**Minimum direct gaps of crystals that contain zinc**

This table reports calculated minimum direct gaps for 15 crystals that contain zinc. The calculations were made with HSE06 in VASP. I took the structures from an earlier relaxation with PBEsol. Unlike the other columns, the mean atomic mass was not calculated but derived from the formula of each crystal.

| crystal | structure | mean atomic mass (u) | minimum direct gap (eV) |
|---|---|---|---|
| ZnPbTe2 | P-4m2 | 131.9 | 1.8 |
| ZnHg2SeS2 | I-4m2 | 101.6 | 0.9 |
| ZnCdSe2 | Cm | 83.9 | 2.0 |
| ZnCd3Se2S2 | P3m1 | 78.1 | 1.7 |
| Zn6TeSe4S | P3m1 | 72.3 | 1.4 |
| ZnGeAs2 | I-42d | 72.0 | 1.1 |
| Zn3CdHgS5 | R3m | 66.9 | 1.9 |
| ZnSnP2 | I-42d | 61.5 | 1.8 |
| Zn2SeS | Pmn2_1 | 60.4 | 2.8 |
| ZnCdCu4Sn2S8 | P-42m | 57.9 | 1.1 |
| ZnO | zinc blende | 40.7 | 2.4 |
| MgZnO2 | P-6m2 | 30.4 | 3.8 |
| MgZnO2 | I-42d | 30.4 | 3.7 |
| Mg6ZnCdO8 | P4/mmm | 28.2 | 5.0 |
| MgZnSi2N4 | Pc | 25.2 | 5.5 |

MgZnSi2N4 has the largest minimum direct gap in the table, at 5.5 eV, while ZnHg2SeS2 has the smallest, at 0.9 eV. Crystals with a larger minimum direct gap mostly have a lower mean atomic mass. ZnCdSe2 does not fit this tendency: its minimum direct gap is larger than that of ZnCdCu4Sn2S8 (2.0 eV against 1.1 eV), yet its mean atomic mass is higher (83.9 u against 57.9 u).